For 16 crystals that contain vanadium, I calculated the degree of spin polarisation near the Fermi level and net spin moment per atom with LDA in SIESTA, and the results are in the table below. Relaxation of the structures was done earlier, with PBE. The mean atomic mass in the table is not a calculated result. It follows directly from the formula.

```
crystal,structure,degree of spin polarisation (%),net moment per atom (μB),mean atomic mass (u)
VCrO3,R3c,100.0,0.2,30
VInO3,R32,96.4,0.4,43
TiVO4,Cmmm,94.7,0.2,27
TaVO4,Cmmm,91.1,0.3,49
TiVO4,I-4m2,89.1,0.2,27
BaVS3,P6_3/mmc,80.8,0.1,57
SrCaVO4,I4mm,79.0,0.1,35
SrVS3,P6_3/mmc,78.9,0.1,47
VO2,P4_2/mnm,78.6,0.3,28
BaSrV2O6,P-6m2,77.1,0.0,42
Ba2VSbO6,P4/mmm,71.6,0.1,54
VPbS3,P6_3/mmc,62.4,0.1,71
VNCl,Cmmm,52.2,0.2,33
VCrS2O2,Cmmm,50.0,0.5,33
VBiN2F2,Cmmm,43.9,0.2,54
V2CrN3,Immm,10.4,0.2,33
```

VCrO3 has the highest degree of spin polarisation near the Fermi level in the table, at 100.0 %, and V2CrN3 the lowest, at 10.4 %. As far as this table goes, knowing the mean atomic mass tells you little about the degree of spin polarisation near the Fermi level.